### Density and mean nearest-neighbour distance of crystals that contain hafnium

Below are 14 crystals that contain hafnium with their density and mean nearest-neighbour distance. The values come from PET-OMat-S calculations run in UPET 0.3.1. The mean atomic mass is given for reference. It is derived from the formula, not computed.

| crystal | mean atomic mass (u) | density (g/cm³) | mean nearest-neighbour distance (Å) |
|---|---|---|---|
| HfTiSi8C10 (Cm) | 28.56 | 4.2 | 1.91 |
| HfSi7C8 (P3m1) | 29.45 | 4.4 | 1.91 |
| HfTi2VO8 (P2/m) | 37.76 | 5.7 | 1.96 |
| ZrHfTi2O8 (I-4m2) | 41.12 | 5.5 | 1.86 |
| Zr2HfSiO8 (P-4m2) | 43.08 | 6.5 | 1.99 |
| Zr2HfTiO8 (C222) | 44.73 | 5.4 | 2.02 |
| ZrHf2SiO8 (I-4m2) | 50.36 | 6.8 | 1.85 |
| ScHfN2 (P4/nmm) | 62.87 | 9.0 | 2.22 |
| Hf3SnO8 (P-43m) | 65.18 | 9.6 | 2.07 |
| Zr2HfTiN2 (Amm2) | 72.80 | 8.0 | 2.19 |
| HfCrN (Cmmm) | 81.50 | 10.8 | 2.05 |
| Zr3HfSe8 (R-3m) | 90.33 | 6.7 | 2.69 |
| HfSe2 (P4_2/nmc) | 112.14 | 7.7 | 2.64 |
| HfTi (C2) | 113.18 | 9.4 | 2.92 |

HfTi has the largest mean nearest-neighbour distance in the table, 2.92 Å. The smallest mean nearest-neighbour distance belongs to ZrHf2SiO8, at 1.85 Å. In most pairs of crystals, the one with the higher mean atomic mass also has the larger mean nearest-neighbour distance. ZrHf2SiO8 and HfTi2VO8 go against this. Although ZrHf2SiO8 has the higher mean atomic mass of the two (50.36 u and 37.76 u), its mean nearest-neighbour distance of 1.85 Å is smaller than the 1.96 Å of HfTi2VO8. Likewise, HfCrN has a higher mean atomic mass than ScHfN2 (81.50 u against 62.87 u), while its mean nearest-neighbour distance is smaller (2.05 Å against 2.22 Å).